# Minimum direct gap and density across crystals that contain silver

For each of 14 crystals that contain silver, the table shows the minimum direct gap and density. These are calculated values (PBE, CP2K 2026.2).

| crystal | structure | minimum direct gap (eV) | density (g/cm³) |
|---|---|---|---|
| ScAgSe2 | R3m | 1.4 | 5.3 |
| HfAg2MoO6 | R-3 | 1.0 | 7.8 |
| NaAgSe | I4/mmm | 1.9 | 3.5 |
| Cu7AgO4 | P2/m | 0.5 | 6.1 |
| AgBS2 | I-42d | 2.4 | 4.6 |
| K2InAgCl6 | Fm-3m | 0.9 | 2.9 |
| LuGaAg2O4 | C2/m | 1.1 | 7.5 |
| Li3AgSe2 | R-3m | 1.5 | 4.4 |
| RbAgO | I4/mmm | 1.5 | 4.5 |
| ScAgO2 | R3m | 1.8 | 5.7 |
| LuAgO2 | R-3m | 2.7 | 8.1 |
| ZrCuAgS3 | Cmcm | 0.5 | 5.3 |
| AlAgTe2 | I-42d | 0.9 | 5.1 |
| AgSbS2 | C2/c | 1.4 | 5.0 |

Of all entries, LuAgO2 has the highest density (8.1 g/cm³) and K2InAgCl6 the lowest density (2.9 g/cm³). The density does not follow the minimum direct gap in any clear way.